## Calculated ionisation energy and band gap of films with (11-20) faces

Below are 13 films with (11-20) faces with their ionisation energy and band gap, each calculated with SCAN using VASP. All calculations start from structures relaxed with PBEsol.

```json
[
  {"crystal": "CsVBr3(11-20)", "crystal structure": "P6_3/mmc", "film": "7.5 Å", "ionisation energy (eV)": 3.86, "band gap (eV)": 1.738},
  {"crystal": "GeTe(11-20)", "crystal structure": "R3m", "film": "4.2 Å", "ionisation energy (eV)": 4.48, "band gap (eV)": 0.358},
  {"crystal": "Mg2AsCl(11-20)", "crystal structure": "R3m", "film": "6.5 Å", "ionisation energy (eV)": 4.73, "band gap (eV)": 0.966},
  {"crystal": "BiP(11-20)", "crystal structure": "R3m", "film": "6.1 Å", "ionisation energy (eV)": 4.77, "band gap (eV)": 0.396},
  {"crystal": "GaAlSb2(11-20)", "crystal structure": "R3m", "film": "8.7 Å", "ionisation energy (eV)": 4.85, "band gap (eV)": 0.742},
  {"crystal": "GaInAs2(11-20)", "crystal structure": "R3m", "film": "6.2 Å", "ionisation energy (eV)": 5.12, "band gap (eV)": 0.458},
  {"crystal": "Al3SbAs2(11-20)", "crystal structure": "P3m1", "film": "10.3 Å", "ionisation energy (eV)": 5.24, "band gap (eV)": 0.733},
  {"crystal": "AlGaIn2N4(11-20)", "crystal structure": "R3m", "film": "8.3 Å", "ionisation energy (eV)": 5.37, "band gap (eV)": 0.870},
  {"crystal": "CdTe(11-20)", "crystal structure": "wurtzite", "film": "9.2 Å", "ionisation energy (eV)": 5.61, "band gap (eV)": 1.962},
  {"crystal": "GaInN2(11-20)", "crystal structure": "–", "film": "8 Å, In at the surface", "ionisation energy (eV)": 5.63, "band gap (eV)": 1.006},
  {"crystal": "Al2GaInP4(11-20)", "crystal structure": "P3m1", "film": "7.8 Å", "ionisation energy (eV)": 5.87, "band gap (eV)": 2.115},
  {"crystal": "Zn4CdSe5(11-20)", "crystal structure": "R3m", "film": "4.0 Å", "ionisation energy (eV)": 6.02, "band gap (eV)": 2.637},
  {"crystal": "Cd5Se2S3(11-20)", "crystal structure": "R3m", "film": "4.2 Å", "ionisation energy (eV)": 6.09, "band gap (eV)": 2.361}
]
```

If you sort the crystals by ionisation energy, the band gap mostly increases along with it, though a few crystals break the pattern. Compare GaInAs2(11-20) and CsVBr3(11-20). The ionisation energy is higher for GaInAs2(11-20) (5.12 eV against 3.86 eV), but the band gap of GaInAs2(11-20) is smaller (0.458 eV against 1.738 eV), contrary to the trend. A second exception is Al3SbAs2(11-20) against Mg2AsCl(11-20): Al3SbAs2(11-20) has the higher ionisation energy (5.24 eV against 4.73 eV), yet its band gap of 0.733 eV is smaller than the 0.966 eV of Mg2AsCl(11-20). The ionisation energy is highest for Cd5Se2S3(11-20), with 6.09 eV, and lowest for CsVBr3(11-20), with 3.86 eV.